**The band gap, electron affinity and ionisation energy of films with (110) faces**

What follows is a table of 6 films with (110) faces together with their band gap, electron affinity and ionisation energy. The values are not measured but calculated, using vdW-DF-C09 as implemented in SIESTA. All structures had first been relaxed with PBE, and the present calculations were carried out on these relaxed structures.

<table>
<tr><th>crystal</th><th>crystal structure</th><th>film</th><th>band gap (eV)</th><th>electron affinity (eV)</th><th>ionisation energy (eV)</th></tr>
<tr><td>BP(110)</td><td>–</td><td>11 Å, P at the surface</td><td>0.3</td><td>5.3</td><td>5.5</td></tr>
<tr><td>B7As2P5(110)</td><td>–</td><td>11 Å, As at the surface</td><td>0.4</td><td>4.9</td><td>5.3</td></tr>
<tr><td>AlAs(110)</td><td>zinc blende</td><td>12.2 Å</td><td>1.1</td><td>4.2</td><td>5.3</td></tr>
<tr><td>B7P5N2(110)</td><td>–</td><td>11 Å, N at the surface</td><td>0.4</td><td>4.7</td><td>5.1</td></tr>
<tr><td>Si2GeC(110)</td><td>Pmn2_1</td><td>12.7 Å</td><td>0.2</td><td>4.5</td><td>4.7</td></tr>
<tr><td>YN(110)</td><td>rock salt</td><td>10.4 Å</td><td>0.5</td><td>2.1</td><td>2.7</td></tr>
</table>

A tendency can be seen between the two properties, in that a higher ionisation energy usually comes with a larger electron affinity. The tendency does not hold everywhere. Compared with B7P5N2(110), AlAs(110) has the higher ionisation energy (5.3 eV against 5.1 eV) but an electron affinity that is smaller, 4.2 eV against 4.7 eV. The electron affinities range from 2.1 eV for YN(110) up to 5.3 eV for BP(110). Among the 3 crystals that contain boron, the electron affinity is 5.0 eV on average, while the remaining crystals give a mean of 3.6 eV.